The table below lists the formation energy, lattice parameter a and density of 9 crystals of space group Im-3m that contain cobalt, all calculated with PET-OMat-S in UPET.

\begin{tabular}{lrrr}
\hline
crystal & formation energy (eV/atom) & a (Å) & density (g/cm³) \\
\hline
Fe4Co3Ni & -0.02 & 5.68 & 8.300 \\
Fe7Co & -0.02 & 5.68 & 8.134 \\
AlFe3Co4 & -0.19 & 5.70 & 7.717 \\
AlGa3Co4 & -0.35 & 5.75 & 8.252 \\
Al4Co3Rh & -0.70 & 5.79 & 6.621 \\
Fe4Co3Pd & 0.04 & 5.81 & 8.595 \\
Fe4Co3Pt & -0.03 & 5.82 & 10.044 \\
Hf3VCo4 & -0.27 & 6.21 & 11.418 \\
Hf4Co7Ge6 & -0.58 & 7.84 & 10.763 \\
\hline
\end{tabular}

By and large, the density rises with the lattice parameter a. Crystals whose lattice parameter a is larger tend to have a density that is higher. It does not hold for Al4Co3Rh against Fe4Co3Ni: lattice parameter a 5.79 Å against 5.68 Å, but density 6.621 g/cm³ against 8.300 g/cm³, so the density of Al4Co3Rh is lower. With just one element replaced by the next in its group, the lattice parameter a goes up step by step: Fe4Co3Ni 5.68 Å, Fe4Co3Pd 5.81 Å, Fe4Co3Pt 5.82 Å. Of the crystals listed, 5 contain iron. Their mean lattice parameter a is 5.74 Å, whilst the others come to 6.40 Å.